# Young's modulus, longitudinal speed of sound and lattice parameter a for crystals of space group P-43m

The Young's modulus, longitudinal speed of sound and lattice parameter a of 13 crystals of space group P-43m were calculated with Stillinger-Weber in LAMMPS 22 Jul 2025 and are listed below.

| crystal | Young's modulus (GPa) | longitudinal speed of sound (km/s) | a (Å) |
|---|---|---|---|
| Cd3HgS4 | 92.44 | 4.5 | 5.8410 |
| Cd4Se3S | 83.56 | 4.2 | 5.9966 |
| Cd4TeS3 | 84.04 | 4.4 | 5.9972 |
| Cd4Te3Se | 56.79 | 3.6 | 6.3712 |
| Hg4Se3S | 53.49 | 3.2 | 6.0261 |
| ZnCd3S4 | 96.48 | 5.0 | 5.7318 |
| Hg4TeS3 | 55.84 | 3.3 | 6.0038 |
| Hg4SeS3 | 60.81 | 3.5 | 5.9132 |
| Zn3HgTe4 | 52.64 | 3.5 | 6.1876 |
| Zn3CdTe4 | 57.20 | 3.8 | 6.1925 |
| ZnHg3Te4 | 42.48 | 3.0 | 6.3700 |
| Hg4TeSe3 | 46.68 | 3.0 | 6.1780 |
| ZnHg3Se4 | 56.16 | 3.3 | 5.9803 |

Young's modulus and longitudinal speed of sound mostly rise together: a higher Young's modulus usually means a higher longitudinal speed of sound. This does not hold for Hg4TeS3 and Zn3HgTe4. The Young's modulus of Hg4TeS3, 55.84 GPa, exceeds the 52.64 GPa of Zn3HgTe4, but the longitudinal speed of sound of Hg4TeS3 is lower: 3.3 km/s against 3.5 km/s. Average Young's modulus of the 6 crystals that contain cadmium: 78.42 GPa. Of the others: 52.59 GPa. ZnCd3S4 has the highest Young's modulus in the table, 96.48 GPa, and ZnHg3Te4 the lowest, 42.48 GPa.